Here we collect distance to the site's neighbours and change in volume per atom of 17 point defects in crystals that contain selenium, each value calculated with PBEsol using SIESTA 5.4.2.

\begin{tabular}{lrrrr}
\hline
crystal & crystal structure & defect & mean distance to neighbours (Å) & change in volume (\%) \\
\hline
Zn2SeS & P-4m2 & 12.5\% Al, +0.5\% biaxial strain in the (001) plane & 2.42 & 1.841 \\
Cd2TeSe & Pmn2\_1 & 12.5\% I & 3.02 & 1.559 \\
Zn4SeS3 & P3m1 & 16.7\% As & 2.48 & 1.548 \\
Zn2GaCuSe4 & R3m & 12.5\% Al, +1\% biaxial strain in the (0001) plane & 2.45 & 1.536 \\
Zn6SeS5 & P3m1 & As-doped, cell of 36 atoms & 2.40 & 0.764 \\
PdTeSe & P3m1 & 11.1\% I & 2.72 & 0.585 \\
In2Cu2Se3S & C2 & 8.33\% As & 2.48 & -0.236 \\
Hg4Te3Se & P-43m & 8.33\% Sb & 2.73 & -0.283 \\
PbSe2 & I4/mcm & Sb-doped, cell of 24 atoms & 3.06 & -0.828 \\
Mg3Zn4Se4S3 & Imm2 & 12.5\% P & 2.35 & -0.939 \\
CuSe2 & Pnnm & 6.25\% S & 2.37 & -1.084 \\
Ge2Sn2Te3Se & Cm & 16.7\% Br & 3.09 & -1.161 \\
Pb4SeS3 & P4/mmm & N-doped, cell of 32 atoms & 2.74 & -1.901 \\
Cu2ZnSnSe4 & I-42m & Si-doped, cell of 32 atoms & 2.36 & -2.256 \\
Sn2SeS3 & Imm2 & 12.5\% Al & 2.48 & -2.816 \\
BaTeSe & Cc & 25\% Cl & 2.81 & -3.061 \\
CdHgSeS & R3m & 25\% Cu & 2.37 & -5.135 \\
\hline
\end{tabular}

Comparing the distance to the site's neighbours with the change in volume per atom across the table reveals no clear pattern. Averaged over the 6 crystals that contain zinc, the change in volume per atom is 0.416 %, against -1.306 % for the rest. Zn2SeS with 12.5% Al has the largest change in volume per atom in the table, at 1.841 %, and CdHgSeS with 25% Cu the smallest, at -5.135 %. Si-doped Cu2ZnSnSe4 matches CdHgSeS with 25% Cu closely in distance to the site's neighbours (2.36 Å against 2.37 Å) but not in change in volume per atom, where it has -2.256 % against -5.135 %.